Calculated maximum zone-centre phonon frequency without LO shift and lattice parameter a of crystals of space group R3

The maximum zone-centre phonon frequency without LO shift and lattice parameter a shown here for 9 crystals of space group R3 come from PBE calculations run in SIESTA.

```
crystal	max. phonon at Γ, no LO shift (cm⁻¹)	a (Å)
Ni4Si3Ge	365	6.4486
Co3PtSi4	403	6.4203
Li2TaNbS6	449	6.3272
NaLiBi2O6	536	5.6612
ScIn3O6	582	5.5585
NaLiNb2O6	868	5.4022
Lu2AlGaO6	648	5.3506
AlGaIn2O6	627	5.3300
Sc2AlGaO6	648	5.1711
```

There is a general tendency here: the lattice parameter a is mostly smaller where the maximum zone-centre phonon frequency without LO shift is higher. Compare NaLiNb2O6 with AlGaIn2O6. Although the maximum zone-centre phonon frequency without LO shift of NaLiNb2O6 is higher (868 cm⁻¹ against 627 cm⁻¹), its lattice parameter a is larger, at 5.4022 Å against 5.3300 Å.

At 868 cm⁻¹, the maximum zone-centre phonon frequency without LO shift of NaLiNb2O6 is the highest maximum zone-centre phonon frequency without LO shift here. The lowest maximum zone-centre phonon frequency without LO shift is that of Ni4Si3Ge, at 365 cm⁻¹. For the 6 crystals that contain oxygen, the mean maximum zone-centre phonon frequency without LO shift comes to 652 cm⁻¹. The remaining crystals average 406 cm⁻¹.